Crystals of three elements: band gap and maximum atomic spin moment

The table lists band gap and maximum atomic spin moment for 8 crystals of three elements. All values were calculated with mBJ in VASP. Geometries were taken from r2SCAN relaxations done before these calculations.

```
crystal           band gap (eV)  max. spin moment of an atom (μB)
MnCO3 (R-3c)               4.53                              4.60
CoCO3 (R-3c)               4.46                              2.82
MgMnO2 (P2_1/m)            3.11                              4.47
TiMnO3 (R3c)               1.73                              4.44
CaMnO3 (Pnma)              1.70                              2.50
MnGeO3 (R3c)               1.50                              4.54
CaNi2O4 (I4_1/a)           1.35                              1.11
MgNi2O4 (I4_1/a)           0.91                              1.04
```

Maximum atomic spin moment and band gap tend to rise together. A larger maximum atomic spin moment usually comes with a larger band gap. Against the trend, MnGeO3 has a larger maximum atomic spin moment than CoCO3, 4.54 μB against 2.82 μB, and a band gap that is smaller, 1.50 eV against 4.46 eV. MnCO3 and MnGeO3 have nearly the same maximum atomic spin moment, 4.60 μB and 4.54 μB. Their band gap differs clearly: 4.53 eV against 1.50 eV.